All entries are calculated values: the mean nearest-neighbour distance, Young's modulus and Debye temperature of 11 crystals that contain chromium, computed with SevenNet-0 using SevenNet.

```
crystal           mean nearest-neighbour distance (Å)  Young's modulus (GPa)  elastic Debye temperature (K)
Cr3Pt2W3 (R32)                                 2.5042                 144.63                          250.3
Cr2NiS4 (spinel)                               2.2390                  76.12                          340.3
ZrNbCrN3 (Imm2)                                2.1340                 179.02                          458.0
CrMoC2 (P-3m1)                                 2.1218                 243.40                          550.1
CrW3C2N2 (Fmm2)                                2.1126                 216.67                          374.9
Ti3CrN4 (C2/m)                                 2.0887                 269.57                          678.7
V2CrWN4 (P-3m1)                                2.0800                 201.27                          459.0
CrMoB2 (I4_1md)                                2.0323                 236.78                          540.9
CrFeO3 (R3c)                                   1.9807                 170.92                          552.3
NbCrO4 (Cmcm)                                  1.8919                  85.85                          383.9
TiV2CrO8 (C2/m)                                1.7933                  95.17                          452.9
```

Ti3CrN4 and Cr2NiS4 mark the two ends of the Young's modulus range, at 269.57 GPa and 76.12 GPa respectively. A higher Debye temperature is, for most entries, accompanied by a higher Young's modulus. Compared with CrW3C2N2, CrFeO3 combines a higher Debye temperature (552.3 K versus 374.9 K) with a lower Young's modulus (170.92 GPa versus 216.67 GPa), contrary to the tendency stated above. A further deviation concerns NbCrO4. Its Debye temperature is higher than that of Cr3Pt2W3 (383.9 K against 250.3 K), but its Young's modulus is nevertheless lower, at 85.85 GPa compared with 144.63 GPa for Cr3Pt2W3. A similar Debye temperature does not imply a similar Young's modulus: ZrNbCrN3 and TiV2CrO8 agree closely in Debye temperature (458.0 K and 452.9 K), yet their Young's moduli are 179.02 GPa and 95.17 GPa. The 3 crystals that contain oxygen have a mean Young's modulus of 117.31 GPa, compared with 195.93 GPa for the others.